Calculated with PBEsol in VASP 6.6.1, the surface energy, electron affinity and ionisation energy of 11 films with (100) faces are collected in the table below.

| crystal | crystal structure | film | surface energy (J/m²) | electron affinity (eV) | ionisation energy (eV) |
|---|---|---|---|---|---|
| K2PtH4(100) | I4/mmm | 5.7 Å | 0.229 | 1.79 | 4.821 |
| YAlO3(100) | Pnma | 10.7 Å | 1.606 | 2.76 | 6.340 |
| Sc5AlN6(100) | C2/m | 13.2 Å | 1.215 | 3.34 | 3.369 |
| AlGaO3(100) | C2/m | 5.8 Å | 0.728 | 3.76 | 6.861 |
| Al2Ga2InP5(100) | I-4m2 | 3.9 Å | 0.703 | 3.82 | 5.477 |
| Mg2Sn3O8(100) | C2/m | 9.9 Å | 0.540 | 3.88 | 6.518 |
| MgZn5O6(100) | C2 | 4.8 Å | 1.097 | 4.22 | 6.008 |
| Hg3Te2Se(100) | I-4m2 | 6.8 Å | 0.203 | 4.39 | 4.960 |
| CdCu2SiTe4(100) | I-42m | 12.2 Å | 0.619 | 4.63 | 5.205 |
| WSiO4(100) | Cmmm | 6.4 Å | 1.198 | 4.88 | 4.908 |
| AlGa4AsP4(100) | Imm2 | 5.8 Å | 0.911 | 5.09 | 5.331 |

The highest surface energy in the table belongs to YAlO3(100) (1.606 J/m²), the lowest to Hg3Te2Se(100) (0.203 J/m²). No clear relation between surface energy and electron affinity shows up in this table. The 5 crystals that contain oxygen have a mean surface energy of 1.034 J/m². The others average 0.647 J/m². Close in surface energy (1.215 J/m² vs. 1.198 J/m²), Sc5AlN6(100) and WSiO4(100) still differ clearly in electron affinity: 3.34 eV against 4.88 eV.